## Computed density, Drude plasma energy and product of resistivity and mean free path for a set of crystals of space group Fmmm

The following table lists 9 crystals of space group Fmmm together with their density, Drude plasma energy and product of resistivity and mean free path, values that were obtained from r2SCAN calculations carried out in the unnamed code. Unlike the other columns, the mean atomic mass is not calculated but simply follows from the formula of each crystal.

| crystal | mean atomic mass (u) | density (g/cm³) | Drude plasma energy (eV) | resistivity × mean free path (×10⁻¹⁶ Ω m²) |
|---|---|---|---|---|
| TiMoSi | 57.30 | 6.44 | 3.578 | 13.04 |
| ZrMoSi | 71.75 | 7.28 | 3.590 | 14.87 |
| NbMoSi | 72.31 | 7.85 | 4.134 | 11.16 |
| ZrTaSi | 100.09 | 9.56 | 4.017 | 14.75 |
| TaNbSi | 100.65 | 10.35 | 3.214 | 19.87 |
| HfMoSi | 100.84 | 10.39 | 3.730 | 14.17 |
| TaMoSi | 101.66 | 11.10 | 3.896 | 11.27 |
| Sn | 118.71 | 7.23 | 11.351 | 6.23 |
| HfTaSi | 129.17 | 12.58 | 4.027 | 14.89 |

On the whole, crystals with a higher mean atomic mass also tend to have a higher density, although the tendency is not without exceptions. Sn runs against this tendency: its mean atomic mass of 118.71 u is higher than that of ZrTaSi (100.09 u), yet its density, 7.23 g/cm³, is lower than the 9.56 g/cm³ found for ZrTaSi. Although the atoms of Sn are heavier, it is the less dense of the two, because they take up more room, with a volume per atom of 27.27 Å³ against 17.39 Å³ for ZrTaSi.